We calculate the density and volume per atom of 9 crystals that contain zirconium with LAK, using VASP, and collect the values in the table below. The mean atomic mass is given by the formula and is not a calculated result.

```
crystal,structure,density (g/cm³),mean atomic mass (u),volume per atom (Å³)
ZrIr,CsCl type,12.7,142,18.50
ZrHf4PC4,R3m,10.6,88,13.83
Zr4P4C,I4/mmm,3.7,56,24.82
ZrHfO4,P2_1/c,7.2,56,12.88
Zr2NbN3,P-6,6.8,53,12.86
CaZr2PbO6,P4/mmm,6.0,53,14.46
BaZrAl2O6,P4/mmm,5.9,38,10.70
ZrTi6N7,R-3m,5.6,34,10.15
ZrTiO4,Cmmm,4.7,34,11.89
```

Zr4P4C has the largest volume per atom in the table, 24.82 Å³, and ZrTi6N7 has the smallest, 10.15 Å³. The table shows a general tendency for the mean atomic mass to increase along with the volume per atom, although not in every case. CaZr2PbO6 and ZrHfO4 go against this tendency: CaZr2PbO6 has the larger volume per atom (14.46 Å³ against 12.88 Å³), yet its mean atomic mass is lower (53 u against 56 u).